Films that contain lanthanum: calculated surface energy and mean nearest-neighbour distance

Listed below are 13 films that contain lanthanum together with their surface energy and mean nearest-neighbour distance. These values were obtained from PET-OMat-S calculations in UPET.

```
crystal,crystal structure,film,surface energy (J/m²),mean nearest-neighbour distance (Å)
LaFe2Ge2(101),I4/mmm,3.8 Å,1.297,2.470
LaNiSi2(001),Cmcm,8.2 Å,1.257,2.524
LaAl3Cu(100),I4mm,8.6 Å,1.199,2.607
LaAlO3(100),I4/mcm,8.1 Å,1.141,1.977
LaIrP(110),I4_1md,4.4 Å,1.015,2.456
LaLuY2O6(010),Cm,3.6 Å,1.000,2.134
LaPtGe(110),I4_1md,6.0 Å,0.933,2.636
LaRhGe3(100),I4mm,4.4 Å,0.908,2.621
La2BiSb(11-20),R-3m,6.9 Å,0.880,3.234
LaCu2Sn2(100),P4/nmm,8.9 Å,0.861,2.709
La3In(111),Cu3Au type,5.9 Å,0.619,3.357
LaGeSn(100),I-4m2,4.3 Å,0.566,2.850
SrLaI4(001),C2/c,12.4 Å,0.218,3.288
```

Of the crystals in the table, LaFe2Ge2(101) has the highest surface energy, at 1.297 J/m², and SrLaI4(001) has the lowest, at 0.218 J/m². A tendency is apparent: where the surface energy is higher, the mean nearest-neighbour distance is usually smaller. The tendency is not followed by LaFe2Ge2(101) and LaAlO3(100). Here LaFe2Ge2(101) has the higher surface energy, 1.297 J/m² compared with 1.141 J/m², while its mean nearest-neighbour distance of 2.470 Å is larger than the value of 1.977 Å for LaAlO3(100).